Surface energy, mean nearest-neighbour distance and density of states near the Fermi level for a set of films with (111) faces

The table below lists the surface energy, mean nearest-neighbour distance and density of states near the Fermi level of 17 films with (111) faces, all calculated with PBE in VASP 6.6.1.

| crystal | crystal structure | film | surface energy (J/m²) | mean nearest-neighbour distance (Å) | DOS within 0.2 eV of the Fermi level (states/eV per atom) |
|---|---|---|---|---|---|
| Ni(111) | fcc | 6.1 Å | 1.934 | 2.46 | 1.900 |
| Cu(111) | fcc | 4.2 Å | 1.263 | 2.56 | 0.348 |
| Co3Cu(111) | Cu3Au type | 6.1 Å | 1.810 | 2.46 | 0.944 |
| Co(111) | Fd-3m | 5.6 Å | 2.399 | 2.35 | 1.367 |
| Fe(111) | bcc | 10.6 Å | 2.743 | 2.40 | 1.151 |
| La3Sn(111) | Cu3Au type | 11.7 Å | 0.757 | 3.43 | 1.420 |
| Pd(111) | fcc | 15.9 Å | 1.279 | 2.78 | 2.265 |
| Mo(111) | bcc | 3.6 Å | 3.001 | 2.50 | 1.921 |
| Au(111) | fcc | 11.8 Å | 0.675 | 2.94 | 0.312 |
| ScPt3(111) | Cu3Au type | 6.9 Å | 1.752 | 2.80 | 0.981 |
| Ir(111) | fcc | 4.5 Å | 2.288 | 2.67 | 1.510 |
| NiSi2(111) | fluorite | 18.9 Å | 1.021 | 2.34 | 0.321 |
| Ni3Pt(111) | Cu3Au type | 4.2 Å | 1.746 | 2.51 | 1.821 |
| K(111) | bcc | 7.6 Å | 0.132 | 4.44 | 0.775 |
| NbZn3(111) | Cu3Au type | 9.1 Å | 1.780 | 2.63 | 0.697 |
| Ni3Si(111) | Cu3Au type | 8.1 Å | 1.878 | 2.45 | 1.029 |
| AuBi2(111) | fluorite | 12.3 Å | 0.421 | 3.05 | 0.598 |

On the whole, crystals with a larger mean nearest-neighbour distance have a lower surface energy, although the pattern is not perfect. Ir(111) goes against this. Its mean nearest-neighbour distance is larger than that of NiSi2(111) (2.67 Å against 2.34 Å), yet its surface energy is higher (2.288 J/m² against 1.021 J/m²). Co3Cu(111) (mean nearest-neighbour distance 2.46 Å) and Mo(111) (mean nearest-neighbour distance 2.50 Å) are nearly identical in mean nearest-neighbour distance but not in surface energy, which is 1.810 J/m² and 3.001 J/m² respectively.